## Calculated volume per atom and density for crystals that contain boron

Table of volume per atom and density, calculated with r2SCAN in VASP, covering 7 crystals that contain boron.

| crystal | volume per atom (Å³) | density (g/cm³) |
|---|---|---|
| Al2BAs3 (Imm2) | 19.612 | 4.09 |
| ScInBN3 (P-3m1) | 12.810 | 4.59 |
| B4As3P (P-43m) | 13.159 | 4.72 |
| Sc4In2BN7 (I4mm) | 11.374 | 5.41 |
| Ag4BC3 (P-6m2) | 13.799 | 7.19 |
| Ni2B (antifluorite) | 9.310 | 7.62 |
| VWB2 (Amm2) | 9.687 | 10.99 |

In crystals whose density is higher, the volume per atom is mostly smaller. Against the trend, Ag4BC3 has a volume per atom of 13.799 Å³, larger than the 12.810 Å³ of ScInBN3, even though its density of 7.19 g/cm³ is higher than the 4.59 g/cm³ of ScInBN3.

The larger volume per atom of Ag4BC3 would lower its density, but its average atomic mass of 59.79 u, against 35.43 u for ScInBN3, more than makes up for it. Hence Ag4BC3 is the denser. The largest volume per atom in the table is that of Al2BAs3 (19.612 Å³), the smallest that of Ni2B (9.310 Å³).